For 12 oxygen vacancies in crystals that contain oxygen, the gap between filled and empty levels and defect formation energy were calculated with PBE in Quantum ESPRESSO. The results are listed in the table below.

| crystal | crystal structure | defect | gap between filled and empty levels (eV) | defect formation energy (eV) |
|---|---|---|---|---|
| GaInO3 | C2/m | O vacancy (site 1 of 3), cell of 29 atoms | 1.5 | 3.747 |
| SiO2 | Pbcn | O vacancy, cell of 23 atoms | 2.9 | 2.386 |
| HfTi3O8 | Pm | O vacancy (site 2 of 8), cell of 23 atoms | 0.1 | 6.162 |
| Y2O3 | R-3c | O vacancy, cell of 29 atoms | 1.3 | 6.603 |
| LaAgO2 | P6_3/mmc | O vacancy, cell of 31 atoms | 1.7 | 4.143 |
| Al3GaO6 | Cm | O vacancy (site 5 of 6), cell of 29 atoms | 3.1 | 5.089 |
| LuAl3O6 | Cm | O vacancy (site 3 of 6), cell of 29 atoms | 2.5 | 6.471 |
| MgZnO2 | P3m1 | O vacancy (next to 4 Mg), cell of 31 atoms | 0.4 | 6.007 |
| TiO2 | Pnnm | O vacancy, +1.5% biaxial strain in the (100) plane, cell of 47 atoms | 0.0 | −0.271 |
| SiGeO4 | Pc | O vacancy (site 1 of 4), cell of 23 atoms | 4.0 | 2.859 |
| ZrHf2TiO8 | I-42m | O vacancy (4-fold site), cell of 23 atoms | 0.5 | 5.529 |
| MgGeO3 | Cm | O vacancy (site 3 of 6), cell of 29 atoms | 0.9 | 3.429 |

The gap between filled and empty levels ranges from 0.0 eV for the O vacancy in TiO2 to 4.0 eV for the O vacancy in SiGeO4. In this set of crystals, defect formation energy and gap between filled and empty levels appear to be unrelated. Defect energies are for neutral defects, with atoms exchanged with the pure elements.